# The Poisson's ratio and band gap of crystals that contain silicon

Below, 7 crystals that contain silicon are compared by their Poisson's ratio and band gap, each calculated with r2SCAN as implemented in GPAW 26.7.0.

```
crystal,structure,Poisson's ratio,band gap (eV)
SiSe2,I-42d,0.22,2.824
Si5Ge2Sn,Amm2,0.22,0.356
Si3Sn,Cmcm,0.23,0.440
NbSi,Cmmm,0.29,0.000
SiGe,NiAs type,0.32,0.000
TiSi,Cmmm,0.32,0.000
LiPd2Si,Heusler,0.36,0.000
```

Broadly, crystals with a higher Poisson's ratio tend to have a smaller band gap. Si3Sn does not fit this tendency: its Poisson's ratio is higher than that of Si5Ge2Sn (0.23 against 0.22), yet its band gap is larger (0.440 eV against 0.356 eV).